# The band gaps of crystals that contain nitrogen

This section turns to 8 crystals that contain nitrogen, whose band gaps were computed with PBEsol as implemented in CP2K 2026.2 and are listed in the table that follows. The geometries were not relaxed anew here, but taken from an earlier relaxation with r2SCAN. It should be kept in mind that the mean atomic mass is determined by the formula and is not an outcome of the calculations.

| crystal | structure | band gap (eV) | mean atomic mass (u) |
|---|---|---|---|
| In3P2N | P3m1 | 0.000 | 70.1 |
| TaNb3As2N2 | Cm | 0.000 | 79.7 |
| Hf3N2 | R-3c | 0.000 | 112.7 |
| Li5NCl2 | R-3m | 2.020 | 15.0 |
| CuSi2N3 | Cmc2_1 | 2.527 | 27.0 |
| Sc5Al3N8 | C2/m | 0.383 | 26.1 |
| TaNbVN3 | Amm2 | 0.000 | 61.1 |
| ZrHfN2O | Cm | 1.771 | 62.7 |

Broadly speaking, the mean atomic mass falls as the band gap rises in this set, so that crystals with a larger band gap mostly show a lower mean atomic mass. CuSi2N3 runs against this tendency: its band gap of 2.527 eV is larger than that of Li5NCl2 (2.020 eV), yet its mean atomic mass, 27.0 u, is higher than the 15.0 u found for Li5NCl2.